Here are the shear modulus and volume per atom of 15 crystals that contain phosphorus. None of these values is taken from experiment: each comes from my own HSE06 calculation in the unnamed plane-wave code.

| crystal | structure | shear modulus (GPa) | volume per atom (Å³) |
|---|---|---|---|
| Ag3P | ReO3 type | 11.8 | 27.87 |
| Al5InP6 | C222 | 47.9 | 21.28 |
| Ga2CuPSeS | C222_1 | 39.8 | 20.47 |
| Sr2NiCuP2 | P-6m2 | 42.6 | 20.33 |
| ZnGeP2 | P-4m2 | 53.8 | 20.07 |
| Ga4Cu2P2SeS3 | C2 | 41.0 | 19.96 |
| Al2B4Sb2As3P | Cm | 76.8 | 17.74 |
| Al2B4Sb2AsP3 | Cm | 80.9 | 17.01 |
| Ta6As5P | P-62m | 123.1 | 16.92 |
| AlB2SbP2 | P3m1 | 82.5 | 16.66 |
| Mo3As2P | P-62c | 136.1 | 15.20 |
| MoP2 | Cmc2_1 | 148.2 | 14.39 |
| MoP2 | C2/m | 137.1 | 14.28 |
| GaRh5P | P4/mmm | 97.2 | 13.75 |
| Ag2AsPN4 | I-4 | 72.1 | 11.84 |

Crystals with a higher shear modulus mostly have a smaller volume per atom. I note an exception in Ta6As5P and Ag2AsPN4: Ta6As5P has the higher shear modulus (123.1 GPa, against 72.1 GPa for Ag2AsPN4), while its volume per atom of 16.92 Å³ is larger than the 11.84 Å³ of Ag2AsPN4. The volume per atom ranges from 11.84 Å³ for Ag2AsPN4 up to 27.87 Å³ for Ag3P.